### The density and maximum zone-centre phonon frequency without LO shift of crystals that contain niobium

For 13 crystals that contain niobium we list here the density and maximum zone-centre phonon frequency without LO shift, which were obtained from calculations with MACE-MPA-0, carried out in MACE.

| crystal | density (g/cm³) | max. phonon at Γ, no LO shift (cm⁻¹) |
|---|---|---|
| NbAlN2 (R-3m) | 6.301 | 704 |
| Li2NbAsO6 (R3) | 4.251 | 689 |
| TiNb2VO8 (Pmmm) | 4.924 | 651 |
| HfNb3O8 (Immm) | 6.527 | 567 |
| Ti3NbN4 (Pmmm) | 6.150 | 562 |
| Nb2VCN2 (P-6m2) | 7.331 | 549 |
| TiNbO4 (P2_1) | 5.300 | 546 |
| NbC (P6_3/mmc) | 6.590 | 506 |
| KNbO3 (cubic perovskite) | 4.476 | 444 |
| Nb3MoN4 (Pm-3m) | 8.159 | 361 |
| NbAl2Pt (I-4m2) | 9.081 | 316 |
| Nb2Co3Ag (R-3m) | 9.258 | 315 |
| TaNb3As4 (Cm) | 9.022 | 247 |

The highest density in the table belongs to Nb2Co3Ag and the lowest to Li2NbAsO6, the two values being 9.258 g/cm³ and 4.251 g/cm³. The maximum zone-centre phonon frequency without LO shift and the density tend to run in opposite directions: where the maximum zone-centre phonon frequency without LO shift is higher, the density is mostly lower. Compare HfNb3O8 and KNbO3. Although the maximum zone-centre phonon frequency without LO shift of HfNb3O8 is higher (567 cm⁻¹ against 444 cm⁻¹), its density (6.527 g/cm³) is higher than the 4.476 g/cm³ of KNbO3. A calculation of this kind cannot decide whether a crystal can be made, and some of the crystals here exist only on paper.